We computed effective electron mass and mean nearest-neighbour distance with PBEsol in VASP for 11 sheets that contain sulfur, and the table gives the results.

```
crystal,electron mass (mₑ),mean nearest-neighbour distance (Å)
Hf2SnS3O3,1.14,2.196
As2Se2S,0.81,2.330
Ge2Sn2SeS7,0.39,2.457
Ge2Sn2Se3S5,0.37,2.483
GaInSeS,0.20,2.494
PtTeS,0.95,2.510
Hf2SeS3,0.36,2.543
Sn2SeS3,0.35,2.592
InBi2SbS6,0.20,2.666
Pb4TeSeS2,0.16,2.766
Pb8Te3SeS4,0.19,2.782
```

The mean nearest-neighbour distance runs from 2.196 Å for Hf2SnS3O3 up to 2.782 Å for Pb8Te3SeS4. If you compare crystals two at a time, the one with the larger effective electron mass mostly has the smaller mean nearest-neighbour distance. Look at PtTeS and Ge2Sn2SeS7 to see that the rule is not strict: PtTeS has a larger effective electron mass (0.95 mₑ against 0.39 mₑ), but a larger mean nearest-neighbour distance (2.510 Å against 2.457 Å).